# Calculated maximum atomic spin moment and mean nearest-neighbour distance for crystals of three elements

The 9 crystals of three elements in the table below are compared by their maximum atomic spin moment and mean nearest-neighbour distance. Every entry is a calculated value, obtained with PBE as implemented in GPAW.

```
crystal   structure  max. spin moment of an atom (μB)  mean nearest-neighbour distance (Å)
CaNi4O8        R-3m                               1.4                               1.9451
TiCo6Ge6     P6/mmm                               0.1                               2.4470
Fe2NiPt        Pmmm                               2.8                               2.5297
ScNbFe4       P-6m2                               1.8                               2.5618
Mn2ZnPt        P4mm                               3.1                               2.6410
LaMnFe         Imma                               2.5                               2.7797
Mn3ZnTe4      P-3m1                               3.7                               2.8413
Cs2MnS2        Ibam                               4.1                               2.9001
Zr3Hf4Mn       Pmm2                               3.3                               3.0194
```

- Of all the entries, Zr3Hf4Mn shows the largest mean nearest-neighbour distance and CaNi4O8 the smallest: 3.0194 Å against 1.9451 Å.
- There is a general tendency for the maximum atomic spin moment to be larger where the mean nearest-neighbour distance is larger.
- The tendency does not hold everywhere. For TiCo6Ge6, the mean nearest-neighbour distance is 2.4470 Å, above the 1.9451 Å of CaNi4O8, but the maximum atomic spin moment of TiCo6Ge6, 0.1 μB, is smaller than that of CaNi4O8, 1.4 μB.